## Elastic constant C11, maximum zone-centre phonon frequency without LO shift and elastic constant C44 of crystals of space group P4/mmm

Below are the elastic constant C11, maximum zone-centre phonon frequency without LO shift and elastic constant C44 for 10 crystals of space group P4/mmm. All values come from MACE-MPA-0 calculations that I ran in MACE.

```
crystal      C11 (GPa)  max. phonon at Γ, no LO shift (cm⁻¹)  C44 (GPa)
Ba2CeSnO6       198.77                                651.92      54.24
TiCdSO2         351.39                                438.27      25.71
Fe2Ni3Pt        323.93                                242.52     110.20
TaNb2WC4        701.72                                516.44     142.41
KYCo2O6         195.26                                501.41      79.03
Ba4Zr5PbO15     286.46                                737.13      70.49
TiTa2Ru3        362.60                                259.34      56.88
CaCuSe2         104.67                                212.30       7.54
La2MgGeO6       298.08                                705.32      82.11
WSeO6           428.22                                711.22      55.16
```

Knowing the elastic constant C44 of a crystal in this set tells me little about its maximum zone-centre phonon frequency without LO shift. I find the highest maximum zone-centre phonon frequency without LO shift for Ba4Zr5PbO15, 737.13 cm⁻¹, and the lowest maximum zone-centre phonon frequency without LO shift for CaCuSe2, 212.30 cm⁻¹. Taking only the 6 crystals that contain oxygen, I get a mean maximum zone-centre phonon frequency without LO shift of 624.21 cm⁻¹, compared with 307.65 cm⁻¹ for all other entries.